For 6 crystals of two elements, the table gives the electronic permittivity and band gap obtained from PBE calculations in VASP.

<table>
<tr><th>crystal</th><th>structure</th><th>electronic relative permittivity</th><th>band gap (eV)</th></tr>
<tr><td>WN2</td><td>P6_3/mmc</td><td>14.13</td><td>1.225</td></tr>
<tr><td>AlP</td><td>zinc blende</td><td>8.14</td><td>1.628</td></tr>
<tr><td>SnO2</td><td>P6_222</td><td>3.10</td><td>1.805</td></tr>
<tr><td>BeSe</td><td>P4_2/mnm</td><td>5.75</td><td>2.924</td></tr>
<tr><td>RbBr</td><td>rock salt</td><td>2.46</td><td>4.185</td></tr>
<tr><td>SiO2</td><td>Cc</td><td>2.19</td><td>5.546</td></tr>
</table>

Crystals with a higher electronic permittivity mostly have a smaller band gap. An exception is BeSe against SnO2: BeSe has the higher electronic permittivity of the two (5.75 against 3.10), yet its band gap of 2.924 eV is larger than that of SnO2 (1.805 eV). The largest band gap in the table belongs to SiO2 (5.546 eV), the smallest to WN2 (1.225 eV). Band gaps calculated with PBE are usually smaller than measured ones.